Calculated minimum direct gap and electron affinity of films with (11-20) faces

This table gives calculated values of the minimum direct gap and electron affinity for 18 films with (11-20) faces, with every calculation done in VASP at the PBEsol level.

| crystal | crystal structure | film | minimum direct gap (eV) | electron affinity (eV) |
|---|---|---|---|---|
| Mg2ZnS3(11-20) | P-3m1 | 5.4 Å | 0.329 | 4.4 |
| GaInN2(11-20) | P3m1 | 10.1 Å | 0.737 | 4.7 |
| ScAlN2(11-20) | – | 8 Å, Al at the surface | 0.828 | 3.1 |
| Cd4AsPCl2(11-20) | – | 9 Å, As at the surface | 0.842 | 4.4 |
| B2PN(11-20) | P3m1 | 8.6 Å | 0.860 | 4.0 |
| InAlN2(11-20) | – | 8 Å, In at the surface | 1.023 | 4.3 |
| YH2Cl(11-20) | P6/mmm | 11.4 Å | 1.032 | 3.6 |
| AlIn4As2P3(11-20) | R3m | 8.3 Å | 1.289 | 4.0 |
| CdSnAs2(11-20) | R-3m | 4.0 Å | 1.382 | 4.0 |
| ScAlIn2N4(11-20) | – | 7 Å, Al at the surface | 1.430 | 4.2 |
| NaLuS2(11-20) | R-3m | 5.8 Å | 1.763 | 2.8 |
| Cd2TeS(11-20) | P3m1 | 6.5 Å | 1.777 | 3.9 |
| Zn4HgS5(11-20) | R3m | 7.7 Å | 1.837 | 4.1 |
| Mg2Zn2SeS3(11-20) | P3m1 | 9.8 Å | 2.498 | 3.4 |
| La2O3(11-20) | P-3m1 | 7.8 Å | 2.889 | 1.2 |
| Ge(11-20) | P6_3/mmc | 4.0 Å, H-capped | 2.974 | 2.7 |
| Sc2O3(11-20) | R3m | 6.8 Å | 3.200 | 2.1 |
| K5Br2Cl3(11-20) | R-3m | 6.8 Å | 3.934 | 1.6 |

At 3.934 eV, the minimum direct gap of K5Br2Cl3(11-20) is the largest in the table, whereas Mg2ZnS3(11-20) has the smallest minimum direct gap, with 0.329 eV. There is a tendency in the table for a larger electron affinity to go together with a smaller minimum direct gap, even if not every crystal fits it. ScAlIn2N4(11-20) does not follow this trend, however: its electron affinity is larger than that of ScAlN2(11-20) (4.2 eV against 3.1 eV), yet its minimum direct gap, 1.430 eV, is larger than the 0.828 eV of ScAlN2(11-20). The crystals Zn4HgS5(11-20) and YH2Cl(11-20) break the pattern as well, since Zn4HgS5(11-20) combines the larger electron affinity of the two (4.1 eV vs. 3.6 eV) with a larger minimum direct gap (1.837 eV vs. 1.032 eV). Taking only the 5 crystals that contain nitrogen, the mean minimum direct gap is 0.976 eV, while for the remaining crystals it is 1.980 eV.